**Table of mean nearest-neighbour distance, energy above the bulk and ionisation energy for single layers**

Calculations with LDA in GPAW gave the mean nearest-neighbour distance, energy above the bulk and ionisation energy listed here for 10 single layers.

```
crystal,mean nearest-neighbour distance (Å),energy above the bulk (J/m²),ionisation energy (eV)
Mg3ICl5,2.509,0.1,7.3
WTeSe,2.582,0.2,4.8
WSe2,2.506,0.2,5.4
Cr2SiGeTe6,2.527,0.2,5.0
HfO2,2.077,0.1,8.2
BN,1.436,0.2,6.1
MoSe2,2.498,0.2,5.6
SiC,1.774,0.3,5.3
BAs,1.930,0.2,5.1
GaS,2.324,0.1,6.5
```

HfO2 has the highest ionisation energy, 8.2 eV, while WTeSe has the lowest, 4.8 eV. The energy above the bulk and the ionisation energy tend to move in opposite directions: a higher energy above the bulk usually goes with a lower ionisation energy. SiC and WTeSe go against this tendency. The energy above the bulk of SiC is higher (0.3 J/m² against 0.2 J/m²), yet its ionisation energy is higher: 5.3 eV against 4.8 eV. The mean ionisation energy is 5.3 eV for the 3 crystals that contain selenium and 6.2 eV for the others.